### Results for oxygen interstitials: defect formation energy and density of states near the Fermi level

For 8 oxygen interstitials, defect formation energy and density of states near the Fermi level were calculated with PBEsol using Quantum ESPRESSO 7.5. The results are given below.

| crystal | crystal structure | defect | defect formation energy (eV) | DOS within 0.4 eV of the Fermi level (states/eV per atom) |
|---|---|---|---|---|
| ZrZn | CsCl type | O interstitial, cell of 33 atoms | −3.71 | 0.49 |
| LiYCu4 | F-43m | O interstitial, cell of 25 atoms | −2.87 | 0.44 |
| Ti2GaC | P6_3/mmc | O interstitial, cell of 33 atoms | −2.76 | 0.37 |
| HfW2 | cubic Laves | O interstitial, cell of 25 atoms | −2.13 | 0.47 |
| NaBi | P4/mmm | O interstitial, cell of 33 atoms | −2.00 | 0.38 |
| CaHfAs2 | R-3m | O interstitial, −0.5% biaxial strain in the (0001) plane, cell of 29 atoms | −1.97 | 0.19 |
| In4AsP3 | R-3m | O interstitial, cell of 33 atoms | −1.93 | 0.37 |
| InPt5P | P4/mmm | O interstitial, cell of 29 atoms | 1.57 | 0.32 |

Of all entries, the O interstitial in ZrZn shows the highest density of states near the Fermi level (0.49 states/eV per atom) and the O interstitial in CaHfAs2 the lowest (0.19 states/eV per atom). Crystals with a higher density of states near the Fermi level tend to have a lower defect formation energy. Compared with the O interstitial in Ti2GaC, the O interstitial in NaBi has a higher density of states near the Fermi level (0.38 states/eV per atom against 0.37 states/eV per atom) but a higher defect formation energy (−2.00 eV against −2.76 eV), contrary to the tendency. Conditions: neutral defects, energies relative to the pure elements as the source and sink of atoms.